## Table of density, formation energy and volume per atom for crystals that contain nitrogen

The data set covers 19 crystals that contain nitrogen. Their density, formation energy and volume per atom are computed values, from PBEsol calculations run in VASP. Mean atomic masses are included for reference and are derived from the formulae, not from the calculations.

| crystal | structure | density (g/cm³) | formation energy (eV/atom) | volume per atom (Å³) | mean atomic mass (u) |
|---|---|---|---|---|---|
| ZnCd2WN4 | Pc | 7.83 | -0.14 | 14.053 | 66 |
| Al2In4Sb4PN | P-4m2 | 5.28 | 0.04 | 27.405 | 87 |
| Zr5TiN6 | Pmmm | 7.12 | -1.94 | 11.436 | 49 |
| Nb4SbAsN2 | Pc | 8.12 | -0.66 | 15.246 | 75 |
| Sr2TiBr2N2 | I4/mmm | 4.98 | -1.66 | 19.557 | 59 |
| Ta4CN2 | I-4m2 | 15.34 | -0.94 | 11.814 | 109 |
| Al4InN5 | R3m | 4.26 | -1.13 | 11.418 | 29 |
| In6P5N | P31m | 5.07 | -0.13 | 23.406 | 71 |
| Al2B2AsN3 | P3m1 | 3.89 | -0.72 | 10.273 | 24 |
| Ga6As5N | P3m1 | 5.38 | -0.18 | 20.760 | 67 |
| Sc2AlInN4 | R3m | 5.51 | -1.27 | 10.833 | 36 |
| Ta3W3C2N | P3 | 16.30 | -0.48 | 12.818 | 126 |
| ZrTa2N3 | P-3m1 | 12.59 | -1.39 | 10.886 | 83 |
| AlGa3SbPN2 | Cm | 5.02 | -0.19 | 17.253 | 52 |
| TaSN | P2_1/c | 9.46 | -0.99 | 13.281 | 76 |
| Hf8B3NO4 | R-3m | 13.01 | -1.83 | 12.276 | 96 |
| SiCN2 | Pmn2_1 | 3.16 | -0.15 | 8.941 | 17 |
| Ga4SbN3 | P3m1 | 6.14 | -0.34 | 14.971 | 55 |
| ZrHf2TiN4 | P2/m | 10.40 | -1.94 | 11.021 | 69 |

The highest density in the table belongs to Ta3W3C2N (16.30 g/cm³), and the lowest to SiCN2 (3.16 g/cm³). Crystals with a higher density generally also have a higher mean atomic mass, although the pattern is not without exceptions. ZnCd2WN4 and Al2In4Sb4PN go against this tendency. The density of ZnCd2WN4 is higher (7.83 g/cm³ compared with 5.28 g/cm³), but its mean atomic mass, at 66 u, is lower than the 87 u of Al2In4Sb4PN. Density is mean atomic mass over volume per atom, so the lower density of Al2In4Sb4PN comes from the extra room its atoms take up (27.405 Å³, against 14.053 Å³ for ZnCd2WN4), even though they are heavier. Averaged over the 4 entries that contain tantalum, the density is 13.42 g/cm³, compared with 6.34 g/cm³ for the rest.